Computed band gap and surface energy of films that contain oxygen

We calculated the band gap and surface energy of 18 films that contain oxygen with PBE. The calculations were run in VASP, and the results are collected in the table below.

| crystal | crystal structure | film | band gap (eV) | surface energy (J/m²) |
|---|---|---|---|---|
| Mg4ZnO5(001) | Immm | 7.5 Å | 1.45 | 2.17 |
| LiAlO2(001) | P4_12_12 | 4.7 Å | 3.48 | 1.54 |
| ZnSiO3(100) | C2/m | 14.9 Å | 1.38 | 1.47 |
| TiWO4(100) | I-4m2 | 5.9 Å | 0.00 | 1.17 |
| CdO(110) | rock salt | 11.8 Å | 0.00 | 1.16 |
| Sr2MgWO6(100) | I4/m | 5.6 Å | 2.71 | 0.98 |
| MgSiO3(100) | C2/m | 20.8 Å | 3.16 | 0.92 |
| ScInCdO4(11-20) | R3m | 8.7 Å | 1.44 | 0.91 |
| LiTiO2(100) | I4_1/amd | 6.1 Å | 0.00 | 0.88 |
| SrTiO3(100) | I4/mcm | 11.1 Å | 2.49 | 0.87 |
| ScPO4(100) | I-4 | 11.4 Å | 2.74 | 0.85 |
| HfSnO4(110) | C2/m | 11.3 Å | 2.37 | 0.84 |
| MgCu2O3(100) | Pmmn | 4.1 Å | 0.00 | 0.82 |
| Cd2SnO4(010) | Pbam | 15.2 Å | 0.49 | 0.80 |
| La2BiO2(100) | I4/mmm | 6.1 Å | 0.00 | 0.72 |
| LiNbO3(10-11) | R-3 | 4.3 Å | 3.18 | 0.68 |
| Eu2O3(0001) | P-3m1 | 11.9 Å | 0.00 | 0.63 |
| ZnSnO3(100) | C2/m | 18.9 Å | 0.56 | 0.59 |

MgSiO3(100) and ScInCdO4(11-20) have nearly the same surface energy (0.92 J/m² and 0.91 J/m²), but clearly different band gaps: 3.16 eV and 1.44 eV. For these crystals the surface energy and the band gap appear unrelated, at least in any way that is clear from the table.